Calculated bulk modulus, Young's modulus, formation energy and volume per atom of crystals of space group P4mm

The 10 crystals of space group P4mm in the table below are compared by their bulk modulus, Young's modulus, formation energy and volume per atom, which were computed with the unnamed code at the PBE level. PBE usually gives volumes slightly larger than measured, and therefore densities that are slightly too low.

```json
[
  {"crystal": "ZrNbCN", "bulk modulus (GPa)": 258.2, "Young's modulus (GPa)": 396.36, "formation energy (eV/atom)": -1.0638, "volume per atom (Å³)": 11.797},
  {"crystal": "Hf3TiC2N2", "bulk modulus (GPa)": 245.3, "Young's modulus (GPa)": 449.34, "formation energy (eV/atom)": -1.3305, "volume per atom (Å³)": 11.721},
  {"crystal": "NbCrW2P2", "bulk modulus (GPa)": 185.2, "Young's modulus (GPa)": 301.48, "formation energy (eV/atom)": -0.2710, "volume per atom (Å³)": 14.615},
  {"crystal": "TiAlCu2", "bulk modulus (GPa)": 125.6, "Young's modulus (GPa)": 111.61, "formation energy (eV/atom)": -0.2005, "volume per atom (Å³)": 13.947},
  {"crystal": "HfAlCu2", "bulk modulus (GPa)": 123.5, "Young's modulus (GPa)": 124.63, "formation energy (eV/atom)": -0.1986, "volume per atom (Å³)": 15.195},
  {"crystal": "Ti2CuAg", "bulk modulus (GPa)": 122.6, "Young's modulus (GPa)": 142.61, "formation energy (eV/atom)": -0.0839, "volume per atom (Å³)": 15.831},
  {"crystal": "TaNbP2O10", "bulk modulus (GPa)": 98.9, "Young's modulus (GPa)": 145.49, "formation energy (eV/atom)": -2.5076, "volume per atom (Å³)": 12.446},
  {"crystal": "Hf2Sn2PI", "bulk modulus (GPa)": 89.1, "Young's modulus (GPa)": 84.13, "formation energy (eV/atom)": -0.2798, "volume per atom (Å³)": 22.823},
  {"crystal": "La2AsClF2", "bulk modulus (GPa)": 66.3, "Young's modulus (GPa)": 73.56, "formation energy (eV/atom)": -2.8026, "volume per atom (Å³)": 20.718},
  {"crystal": "La2SbBrF2", "bulk modulus (GPa)": 56.4, "Young's modulus (GPa)": 51.41, "formation energy (eV/atom)": -2.6002, "volume per atom (Å³)": 23.285}
]
```

Of all the crystals in the table, La2SbBrF2 has the largest volume per atom at 23.285 Å³, while Hf3TiC2N2 has the smallest volume per atom at 11.721 Å³. In most cases, the crystals with a larger volume per atom are the ones whose Young's modulus is lower, so the two properties tend to change in opposite directions. One exception can be seen when comparing Ti2CuAg with TiAlCu2. Although Ti2CuAg has the larger volume per atom (15.831 Å³ against 13.947 Å³), its Young's modulus of 142.61 GPa is higher than that of TiAlCu2, which is 111.61 GPa. The mean volume per atom of the other crystals is 17.646 Å³, while the 3 that contain niobium reach a mean of 12.953 Å³.